Table of substitution energy and maximum gap near the Fermi level for germanium-doped crystals

Values of substitution energy and maximum gap near the Fermi level for 12 germanium-doped crystals. They were calculated in Quantum ESPRESSO with PBEsol.

\begin{tabular}{lrrrr}
\hline
crystal & crystal structure & defect & substitution energy (eV) & max. gap near the Fermi level (eV) \\
\hline
ScAlGa2O6 & R3 & Ge-doped, cell of 40 atoms & 5.5 & 3.3 \\
LiAl4Cu3O8 & C2 & Ge-doped, cell of 32 atoms & 4.9 & 0.8 \\
ScAlGa2N4 & P-42m & Ge-doped, cell of 32 atoms & 3.6 & 2.4 \\
Ga2InN3 & I-4m2 & Ge-doped, +2\% biaxial strain in the (001) plane, cell of 30 atoms & 1.2 & 0.5 \\
CaMg2Bi2 & P-3m1 & Ge-doped, cell of 30 atoms & 0.7 & 0.6 \\
Al5BN6 & R3 & Ge-doped, cell of 48 atoms & 3.1 & 3.2 \\
YSc2InN4 & Pmmm & Ge-doped, cell of 32 atoms & 0.6 & 0.7 \\
Al7Sb3As2P2 & R3m & Ge-doped, cell of 42 atoms & 1.5 & 0.6 \\
Ga2InP3 & I-4m2 & Ge-doped, cell of 30 atoms & 1.5 & 0.9 \\
BN & wurtzite & Ge-doped, cell of 36 atoms & 8.8 & 4.5 \\
VBS4 & I-4 & Ge-doped, cell of 30 atoms & 1.4 & 0.6 \\
LiHC2O2 & P-1 & Ge-doped, cell of 36 atoms & 2.2 & 1.7 \\
\hline
\end{tabular}

There is a tendency here. Crystals with a higher substitution energy usually have a larger maximum gap near the Fermi level. Ge-doped LiAl4Cu3O8 goes against this: its substitution energy is higher than that of Ge-doped Al5BN6 (4.9 eV against 3.1 eV), yet its maximum gap near the Fermi level is smaller (0.8 eV against 3.2 eV).

Mean maximum gap near the Fermi level: 2.8 eV for the 3 crystals that contain boron, 1.3 eV for the rest. The maximum gap near the Fermi level of Ge-doped BN is 4.5 eV, the largest here. The maximum gap near the Fermi level of Ge-doped Ga2InN3 is 0.5 eV, the smallest here.

The energies listed assume neutral defects and the pure elements as the source and sink of atoms.